Calculated maximum shift of a host atom and outward shift of the neighbours across phosphorus vacancies

We computed maximum shift of a host atom and outward shift of the neighbours with LDA in VASP for 8 phosphorus vacancies, and the table gives the results.

```
crystal    crystal structure                                                                                       defect  max. shift of a host atom (Å)  mean outward shift of neighbours (Å)
Hf3Si3P8                Imm2                                                    P vacancy (site 3 of 4), cell of 27 atoms                           0.87                                 −0.01
AlGaPN                  P3m1  P vacancy (next to 1 Al and 3 Ga), −1% biaxial strain in the (0001) plane, cell of 31 atoms                           0.49                                 −0.11
Al3GaAsP3                R3m                                          P vacancy (next to 1 Al and 3 Ga), cell of 31 atoms                           0.48                                 −0.14
Al3As2P                 P3m1                                                    P vacancy (site 1 of 2), cell of 35 atoms                           0.39                                 −0.19
GaAlP2                 P-4m2                                                   P vacancy (next to 4 Al), cell of 31 atoms                           0.22                                 −0.21
Ga2AsP                 P-4m2                                                                  P vacancy, cell of 31 atoms                           0.24                                 −0.22
B2PN                     R3m                                                                  P vacancy, cell of 27 atoms                           0.40                                 −0.23
In2AsP                  Pmm2                           P vacancy, +1% biaxial strain in the (100) plane, cell of 31 atoms                           0.29                                 −0.24
```

Looking at the outward shift of the neighbours, the P vacancy in Hf3Si3P8 sits at the top with −0.01 Å, while the P vacancy in In2AsP is at the bottom with −0.24 Å. The maximum shift of a host atom and the outward shift of the neighbours tend to go up together: where the maximum shift of a host atom is larger, the outward shift of the neighbours is mostly larger as well. The tendency does not hold for the P vacancy in B2PN compared with the P vacancy in GaAlP2. Although the maximum shift of a host atom of the P vacancy in B2PN is larger, at 0.40 Å against 0.22 Å, its outward shift of the neighbours of −0.23 Å is smaller than the −0.21 Å of the P vacancy in GaAlP2.